Data set on films that contain titanium, with work function and maximum atomic spin moment

The table lists work function and maximum atomic spin moment for 7 films that contain titanium, all calculated with PBE in Quantum ESPRESSO 7.5.

\begin{tabular}{lrrrr}
\hline
crystal & crystal structure & film & work function (eV) & max. spin moment of an atom (μB) \\
\hline
Ti2Fe3Co5(010) & – & 10 Å, Ti at the surface & 4.3 & 2.677 \\
TiTaO4(010) & Cmmm & 6.8 Å & 4.0 & 0.553 \\
TiNb(110) & – & 9 Å, Ti at the surface & 4.0 & 0.697 \\
TiTaCoRu(110) & P4mm & 8.7 Å & 4.4 & 1.192 \\
TiVO4(010) & Pmn2\_1 & 7.4 Å & 4.8 & 0.792 \\
ZrTi3VN5(110) & I4mm & 6.5 Å & 2.9 & 0.745 \\
TiInAs2(11-20) & P3m1 & 8.4 Å & 4.7 & 0.215 \\
\hline
\end{tabular}

Of the crystals listed, TiVO4(010) had the largest work function, 4.8 eV, and ZrTi3VN5(110) the smallest work function, 2.9 eV. The data gave no sign of a clear link between maximum atomic spin moment and work function.